Listed here are 8 crystals that contain molybdenum with their density and mean nearest-neighbour distance. The values come from calculations with LDA, run in VASP 6.6.1. Only the formula is needed for the mean atomic mass, which is therefore not a result of the calculations.

| crystal | structure | density (g/cm³) | mean atomic mass (u) | mean nearest-neighbour distance (Å) |
|---|---|---|---|---|
| MoH | P4_2/mmc | 8.804 | 48.48 | 1.81 |
| ReWMoO9 | P3m1 | 6.303 | 50.83 | 1.87 |
| MoTeO6 | P4/mmm | 4.982 | 39.94 | 1.88 |
| VCo2MoAs4 | P-6m2 | 8.336 | 70.56 | 2.37 |
| ReMoSe3S | P3m1 | 8.215 | 91.86 | 2.46 |
| WMoSe4 | P-3m1 | 8.427 | 99.28 | 2.51 |
| Mn3AuIrMo3 | Pm | 13.117 | 105.23 | 2.51 |
| TaMo | CsCl type | 14.312 | 138.45 | 2.75 |

TaMo shows the largest mean nearest-neighbour distance in the table (2.75 Å), while MoH shows the smallest (1.81 Å). A larger mean nearest-neighbour distance goes, on the whole, with a higher mean atomic mass. Against the trend, MoTeO6 combines a larger mean nearest-neighbour distance than MoH (1.88 Å versus 1.81 Å) with a lower mean atomic mass (39.94 u versus 48.48 u).